**Computed volumes per atom: crystals of four elements**

For 12 crystals of four elements, the volumes per atom were calculated with PBE. The calculations were run in VASP 6.6.1, and the results are collected in the table. Mean atomic masses are taken from the formulas and are not results of the calculations.

| crystal | volume per atom (Å³) | mean atomic mass (u) |
|---|---|---|
| Pr2CrIr5C2 (P4/mbm) | 15.31 | 131.89 |
| SrZr2SnO6 (Amm2) | 14.81 | 48.48 |
| SrAgHSe (P4/nmm) | 20.20 | 68.87 |
| Ba2TaBiO6 (Amm2) | 17.56 | 76.06 |
| AlGaIn4P6 (Cm) | 24.45 | 61.82 |
| Ti2TaNbMo4 (P2/m) | 16.42 | 94.17 |
| Al4NiCu2Ru (Cmmm) | 13.05 | 49.35 |
| Zn4SnTe4Se (P4mm) | 28.81 | 96.96 |
| InSb3Te4Se2 (Cm) | 32.60 | 114.84 |
| Zr2Ti2Si3Ge (Pm) | 16.75 | 54.38 |
| Sr3ZrMoO7 (I4mm) | 14.56 | 46.84 |
| MgMn2NiB2 (P6_422) | 10.79 | 35.75 |

The volume per atom of InSb3Te4Se2, 32.60 Å³, is the largest value in the table. At the other end, 10.79 Å³ is obtained for MgMn2NiB2. In general, the volume per atom is larger where the mean atomic mass is higher. An exception is found for Pr2CrIr5C2 and AlGaIn4P6: the mean atomic mass of Pr2CrIr5C2 is higher (131.89 u against 61.82 u), yet its volume per atom is smaller (15.31 Å³ against 24.45 Å³). The 3 crystals that contain selenium have a mean volume per atom of 27.20 Å³, the others one of 15.97 Å³.